Calculated density of states near the Fermi level and work function of films with (11-20) faces that contain carbon

Below are density of states near the Fermi level and work function of 11 films with (11-20) faces that contain carbon, calculated with r2SCAN using VASP 6.6.1.

| crystal | crystal structure | film | DOS within 0.2 eV of the Fermi level (states/eV per atom) | work function (eV) |
|---|---|---|---|---|
| LiMoC2(11-20) | R-3m | 7.7 Å | 0.2 | 4.800 |
| NbSi3C4(11-20) | R3m | 4.7 Å | 0.2 | 4.621 |
| MoSiC2(11-20) | R3m | 6.2 Å | 0.2 | 4.593 |
| HfNbC2(11-20) | P-6m2 | 4.8 Å | 0.7 | 3.608 |
| Ti2CN(11-20) | R-3m | 9.0 Å | 0.5 | 3.554 |
| TiV2C2(11-20) | R-3m | 8.8 Å | 0.6 | 3.499 |
| Zr2Ti2C3N(11-20) | R-3m | 7.9 Å | 0.3 | 3.481 |
| ZrHf2CN(11-20) | R3m | 9.7 Å | 0.7 | 3.450 |
| Hf2TiCN2(11-20) | P3m1 | 4.7 Å | 0.5 | 3.266 |
| Zr2CS(11-20) | P6_3/mmc | 6.8 Å | 0.5 | 3.231 |
| Y2C(11-20) | R-3m | 5.3 Å | 0.9 | 2.978 |

The largest work function in the table belongs to LiMoC2(11-20), at 4.800 eV, and the smallest to Y2C(11-20), at 2.978 eV. Crystals with a higher density of states near the Fermi level mostly have a smaller work function. The trend does not hold for HfNbC2(11-20) and Hf2TiCN2(11-20). Although the density of states near the Fermi level of HfNbC2(11-20) is higher (0.7 states/eV per atom versus 0.5 states/eV per atom), its work function is larger (3.608 eV versus 3.266 eV).